Values of minimum direct gap, surface energy and ionisation energy are given for 7 films with (110) faces. All were calculated with r2SCAN+D3(BJ)-ATM in the unnamed code.

| crystal | crystal structure | film | minimum direct gap (eV) | surface energy (J/m²) | ionisation energy (eV) |
|---|---|---|---|---|---|
| GeO2(110) | rutile | 6.3 Å | 2.64 | 1.1 | 8.46 |
| ZrO2(110) | P2_1/c | 7.3 Å | 4.30 | 1.6 | 6.24 |
| InAgSe2(110) | I-42d | 8.6 Å | 1.45 | 0.4 | 5.89 |
| Sc4InN5(110) | I4/mmm | 4.5 Å | 1.48 | 1.4 | 3.81 |
| ScAlN2(110) | P4/mmm | 15.0 Å | 1.52 | 1.3 | 3.74 |
| Sr2ZnAsP(110) | Cmc2_1 | 8.2 Å | 1.43 | 1.0 | 3.03 |
| K2O(110) | antifluorite | 9.0 Å | 1.47 | 0.5 | 2.47 |

Across the table, the surface energy ranges from 0.4 J/m² for InAgSe2(110) to 1.6 J/m² for ZrO2(110). Where the surface energy is higher, the minimum direct gap is mostly larger as well. The tendency does not hold in every case. Compare Sc4InN5(110) and GeO2(110): the former has the higher surface energy (1.4 J/m² against 1.1 J/m²), but its minimum direct gap is smaller (1.48 eV against 2.64 eV).